Calculated electron affinity, ionisation energy and minimum direct gap for 13 films with (001) faces are tabulated here. Method: LDA, program: SIESTA. The crystal structures had been relaxed with PBE before these calculations.

| crystal | crystal structure | film | electron affinity (eV) | ionisation energy (eV) | minimum direct gap (eV) |
|---|---|---|---|---|---|
| Li2InCuP2(001) | – | 7 Å, Li at the surface | 2.831 | 3.5 | 0.68 |
| Sc2InN3(001) | Immm | 19.4 Å | 3.248 | 3.7 | 0.49 |
| CaSnO3(001) | Pnma | 5.6 Å | 3.618 | 5.4 | 1.80 |
| SrMoO4(001) | I4_1/a | 9.1 Å | 3.677 | 7.2 | 3.52 |
| Nb3N5(001) | Cmcm | 10.3 Å | 4.150 | 4.9 | 0.89 |
| Ga2Ge2O7(001) | C2/c | 4.6 Å | 4.511 | 7.1 | 2.60 |
| Al4SiO8(001) | C2/m | 7.4 Å | 4.664 | 6.9 | 2.23 |
| OsS2(001) | Pa-3 | 5.7 Å | 4.707 | 5.2 | 0.50 |
| RuP4(001) | P-1 | 11.7 Å | 4.978 | 5.2 | 0.27 |
| Ag2SO4(001) | Fddd | 15.3 Å | 5.159 | 6.3 | 1.15 |
| NbNO(001) | P2_1/c | 7.7 Å | 5.183 | 6.8 | 1.74 |
| ScAlN2(001) | – | 9 Å, Al at the surface | 5.267 | 5.7 | 0.41 |
| SnS2(001) | Fd-3m | 7.9 Å | 5.343 | 6.1 | 0.79 |

SrMoO4(001) has the largest minimum direct gap (3.52 eV), RuP4(001) the smallest (0.27 eV). Where the minimum direct gap is larger, the ionisation energy is higher in most cases. Not every pair follows this. For Nb3N5(001) the minimum direct gap is 0.89 eV, for ScAlN2(001) it is 0.41 eV, yet the ionisation energy of Nb3N5(001), at 4.9 eV, is lower than the 5.7 eV of ScAlN2(001). The mean minimum direct gap is 2.17 eV among the 6 crystals that contain oxygen and 0.58 eV among the rest.